Surface energy and mean nearest-neighbour distance of films with (11-20) faces

We take 9 films with (11-20) faces and compare their surface energy and mean nearest-neighbour distance, calculated with PET-OMat-S using UPET.

| crystal | crystal structure | film | surface energy (J/m²) | mean nearest-neighbour distance (Å) |
|---|---|---|---|---|
| MoSiC2(11-20) | R3m | 7.8 Å | 1.87 | 1.885 |
| Si5GeC2(11-20) | R3m | 4.9 Å | 1.04 | 2.060 |
| NiPt(11-20) | WC type | 5.4 Å | 2.14 | 2.472 |
| GaIn4As3P2(11-20) | R3m | 6.3 Å | 0.49 | 2.560 |
| CdHgSeS(11-20) | R3m | 8.6 Å | 0.20 | 2.561 |
| TiAl3Cu(11-20) | P3m1 | 8.3 Å | 1.25 | 2.585 |
| InAuTe2(11-20) | P3m1 | 6.9 Å | 0.15 | 2.746 |
| GeSn2Te2Se(11-20) | P3m1 | 8.7 Å | 0.17 | 2.815 |
| PbTe(11-20) | NiAs type | 11.2 Å | 0.31 | 3.183 |

Surface energy and mean nearest-neighbour distance roughly move against each other: where the surface energy is higher, the mean nearest-neighbour distance is mostly smaller. Compare TiAl3Cu(11-20) and GaIn4As3P2(11-20). The surface energy of TiAl3Cu(11-20) is higher (1.25 J/m² against 0.49 J/m²), but its mean nearest-neighbour distance is larger (2.585 Å against 2.560 Å). The mean nearest-neighbour distance spans from MoSiC2(11-20), at 1.885 Å, to PbTe(11-20), at 3.183 Å.